Values of defect formation energy, maximum shift of a host atom and outward shift of the neighbours for aluminium vacancies in crystals that contain phosphorus

The following table covers 12 aluminium vacancies in crystals that contain phosphorus. It shows their calculated defect formation energy, maximum shift of a host atom and outward shift of the neighbours, obtained with PBE in VASP 6.6.1.

```
crystal     crystal structure                                                                               defect  defect formation energy (eV)  max. shift of a host atom (Å)  mean outward shift of neighbours (Å)
GaAlP2                   P3m1                                                         Al vacancy, cell of 35 atoms                           4.9                           0.07                                -0.066
Al3PN2                   P3m1                                           Al vacancy (site 6 of 6), cell of 35 atoms                           0.5                           0.45                                 0.451
AlIn3AsP3                 R3m                                                         Al vacancy, cell of 31 atoms                           4.6                           0.34                                -0.101
AlGaPN                   P3m1                                           Al vacancy (next to 3 N), cell of 35 atoms                           3.2                           0.78                                 0.773
Al2AsP                  P-4m2                                                         Al vacancy, cell of 31 atoms                           4.5                           0.19                                -0.072
Al2Ga3InP6                 Cm                                           Al vacancy (site 2 of 2), cell of 23 atoms                           4.6                           0.37                                -0.053
Al2Ga2AsP3               Pmm2                                                         Al vacancy, cell of 31 atoms                           4.6                           0.22                                -0.096
Al2GaP3                    Cm                                           Al vacancy (site 4 of 4), cell of 23 atoms                           3.9                           0.86                                 0.297
AlP               zinc blende                                                         Al vacancy, cell of 31 atoms                           3.9                           0.03                                -0.030
Al4PN3                     Pm  Al vacancy (site 1 of 4), +1.5% biaxial strain in the (001) plane, cell of 31 atoms                           3.0                           0.56                                 0.243
Al8AsP7                   R3m                                           Al vacancy (site 2 of 8), cell of 47 atoms                           5.0                           0.09                                -0.046
AlGaInP3                   Cm                                                         Al vacancy, cell of 35 atoms                           4.9                           0.22                                -0.091
```

The largest outward shift of the neighbours in this set belongs to the Al vacancy in AlGaPN, and the smallest outward shift of the neighbours belongs to the Al vacancy in AlIn3AsP3. Their values are 0.773 Å and -0.101 Å. On the whole, a larger outward shift of the neighbours goes with a lower defect formation energy in this table. A few crystals may not follow this. The Al vacancy in Al8AsP7 and the Al vacancy in AlIn3AsP3 go against this tendency. The Al vacancy in Al8AsP7 has the larger outward shift of the neighbours of the two (-0.046 Å and -0.101 Å), but its defect formation energy of 5.0 eV is higher than that of the Al vacancy in AlIn3AsP3, which is 4.6 eV. The same kind of exception appears for the Al vacancy in GaAlP2 and the Al vacancy in Al2Ga2AsP3. Although the Al vacancy in GaAlP2 has the larger outward shift of the neighbours of the two (-0.066 Å against -0.096 Å), its defect formation energy of 4.9 eV is higher than that of the Al vacancy in Al2Ga2AsP3, which is 4.6 eV.

These defect energies are for neutral defects. The atoms that are added or removed are exchanged with the pure elements.